### Calculated work function and density of states near the Fermi level of films with (111) faces

The table below lists the work function and density of states near the Fermi level of 8 films with (111) faces, all calculated with revPBE in GPAW 26.7.0. Structural relaxation had been carried out with PBEsol before the properties were calculated.

```
crystal     crystal structure                    film  work function (eV)  DOS within 0.2 eV of the Fermi level (states/eV per atom)
In3Ag(111)                  –  9 Å, Ag at the surface               3.898                                                        0.4
CoSi2(111)           fluorite                  18.4 Å               4.955                                                        0.5
AuSn2(111)           fluorite                   3.9 Å               4.033                                                        0.6
ScIn3(111)         Cu3Au type                   7.7 Å               3.877                                                        0.7
CoCu3(111)         Cu3Au type                   8.2 Å               4.290                                                        0.9
Mg3Sc(111)         Cu3Au type                   7.8 Å               3.585                                                        1.0
VPt3(111)          Cu3Au type                   8.9 Å               5.074                                                        1.2
In3W(111)                   –   9 Å, W at the surface               4.166                                                        1.3
```

The two ends of the range in work function are marked by VPt3(111), with 5.074 eV, and by Mg3Sc(111), with 3.585 eV. The work function and the density of states near the Fermi level do not appear to be related in any consistent way for these crystals.